**Table of volume per atom and lattice parameter b for crystals of space group Ama2**

This table covers 12 crystals of space group Ama2. For each it gives volume per atom and lattice parameter b, as calculated with r2SCAN using GPAW.

| crystal | volume per atom (Å³) | b (Å) |
|---|---|---|
| In2CdTe4 | 36.17 | 8.97 |
| CdCu2SnTe4 | 30.09 | 8.81 |
| CdCu2GeTe4 | 28.62 | 8.68 |
| CdCu2SiTe4 | 28.01 | 8.62 |
| CdCu2SnTeSe3 | 25.96 | 8.43 |
| CuAgHgGeSe4 | 25.23 | 8.27 |
| GaCuSiSe4 | 23.43 | 7.99 |
| GaCuHg2S4 | 22.21 | 8.08 |
| SiGe | 21.46 | 11.11 |
| Ta2NbSb | 18.36 | 7.46 |
| TaW3 | 16.66 | 7.23 |
| WMo | 16.04 | 7.12 |

At 11.11 Å, the lattice parameter b of SiGe is the largest here. The lattice parameter b of WMo, 7.12 Å, is the smallest. Most pairs of crystals follow one pattern. The one with the larger volume per atom also has the larger lattice parameter b. Not every pair fits. For CdCu2SiTe4 the volume per atom is 28.01 Å³, for SiGe it is 21.46 Å³, so CdCu2SiTe4 has the larger volume per atom. Its lattice parameter b, 8.62 Å, is still smaller than that of SiGe, 11.11 Å. The table can be split by whether the crystals contain germanium. The 3 that do have a mean lattice parameter b of 9.35 Å. The others have a mean of 8.08 Å.